Let's look at 11 crystals of two elements. We use SevenNet 0.13.0 with SevenNet-0 to calculate their volume per atom and minimum optical phonon frequency, and the table sums them up.

| crystal | structure | volume per atom (Å³) | min. optical phonon at Γ (cm⁻¹) |
|---|---|---|---|
| SiGe11 | P3m1 | 23.42 | 27.2 |
| SiGe9 | R3m | 23.29 | 33.1 |
| LaC2 | I4/mmm | 17.12 | 184.6 |
| AlPt3 | Cu3Au type | 15.11 | 67.0 |
| WO3 | ReO3 type | 14.39 | -71.2 |
| NiPd | WC type | 13.38 | 93.5 |
| Ni2Ru3 | P4/mmm | 12.77 | -39.8 |
| GaCu3 | Cu3Au type | 12.53 | 114.8 |
| NiRu | P4/mmm | 12.50 | 125.7 |
| Fe13Si3 | Pm-3m | 11.23 | 59.3 |
| Al6C5 | C2/m | 11.13 | -124.1 |

If we scan the volume per atom column, SiGe11 comes out on top and Al6C5 ends up at the bottom. Volume per atom goes up and down with no clear relation to minimum optical phonon frequency in these crystals. Averaging the volume per atom over the 3 crystals that contain silicon gives 19.31 Å³. Over the remaining crystals it gives 13.62 Å³. Here we follow the usual convention: the table gives imaginary phonon frequencies as negative values. Where one appears, the structure is not stable in this form.